### Density of states near the Fermi level and lattice parameter a of crystals with the zinc-blende structure: calculated values

The table lists the density of states near the Fermi level and lattice parameter a of 6 crystals with the zinc-blende structure, calculated with optB88-vdW in VASP 6.6.1.

```
crystal  DOS within 0.2 eV of the Fermi level (states/eV per atom)  a (Å)
MnAs                                                          0.87  5.605
TaN                                                           0.64  4.761
TaC                                                           0.37  4.835
HfN                                                           0.33  4.902
GeSn                                                          0.07  6.228
MoN                                                           1.07  4.649
```

Among these crystals, the density of states near the Fermi level was highest for MoN, with 1.07 states/eV per atom, and lowest for GeSn, with 0.07 states/eV per atom. In general, a larger lattice parameter a went together with a lower density of states near the Fermi level, although not in every case. One deviation concerned MnAs and TaC. Although MnAs had the larger lattice parameter a, with 5.605 Å against 4.835 Å, its density of states near the Fermi level (0.87 states/eV per atom) was higher than that of TaC (0.37 states/eV per atom).